For 14 point defects in crystals that contain phosphorus, maximum gap near the Fermi level and substitution energy were computed at the PBEsol level with GPAW 26.7.0, as listed below.

```
crystal    crystal structure                                                                defect  max. gap near the Fermi level (eV)  substitution energy (eV)
In3AsP2                I-4m2                                             S-doped, cell of 30 atoms                                0.21                      0.03
Li3P                P6_3/mmc    Sn-doped, +2% biaxial strain in the (0001) plane, cell of 72 atoms                                0.38                      2.18
Cd2PCl                   R3m  Se-doped, +2.4% biaxial strain in the (0001) plane, cell of 28 atoms                                0.49                      0.19
SrZn2P2                P-3m1                                            Al-doped, cell of 30 atoms                                0.62                      0.17
CuP2                  P2_1/c                                            Zn-doped, cell of 24 atoms                                0.69                      0.79
Al4SbAs2P                R3m                                            Te-doped, cell of 32 atoms                                0.71                      0.07
AlIn4P5                  I-4                                            Te-doped, cell of 30 atoms                                0.93                      1.05
Ba2PCl                  R-3m                                             S-doped, cell of 28 atoms                                0.99                      1.41
Ge2PBr                     –                                      I-doped, sheet, cell of 32 atoms                                1.10                      0.32
GeP                        –                                     As-doped, sheet, cell of 36 atoms                                1.19                      1.22
Al5As2P3               I-4m2                                            Si-doped, cell of 50 atoms                                1.32                      1.51
Al2AsP                  P3m1                                            Hg-doped, cell of 36 atoms                                1.40                      1.95
AlGa4P5                  R3m                                            As-doped, cell of 30 atoms                                1.50                      0.29
TlPF6                   R-3m                                             K-doped, cell of 32 atoms                                5.99                     -2.50
```

The maximum gap near the Fermi level and the substitution energy do not follow each other in any clear way here. The maximum gap near the Fermi level is largest for K-doped TlPF6 at 5.99 eV and smallest for S-doped In3AsP2 at 0.21 eV. The defects are neutral. Their energies are for atoms exchanged with the pure elements.